Calculated values (rSCAN, VASP 6.6.1) of the volume per atom and density are tabulated for 8 crystals of two elements.

| crystal | volume per atom (Å³) | density (g/cm³) |
|---|---|---|
| SiO2 (rutile) | 7.8 | 4.28 |
| MnO (zinc blende) | 13.5 | 4.35 |
| TiCd (P4/nmm) | 18.8 | 7.07 |
| TbS (rock salt) | 21.5 | 7.37 |
| InP (zinc blende) | 25.7 | 4.72 |
| TbTl (CsCl type) | 27.5 | 10.98 |
| LaAg (CsCl type) | 27.7 | 7.40 |
| PbTe (rock salt) | 35.0 | 7.94 |

As a rule, the volume per atom rises with the density in this table. Against the tendency, the volume per atom of TiCd is smaller than that of InP (18.8 Å³ against 25.7 Å³), although TiCd has the higher density (7.07 g/cm³ against 4.72 g/cm³). Relation used: density = mean atomic mass / volume per atom. For mass in u and volume in Å³, a factor of 1.6605 converts the result to g/cm³. Volume per atom: maximum for PbTe (35.0 Å³), minimum for SiO2 (7.8 Å³).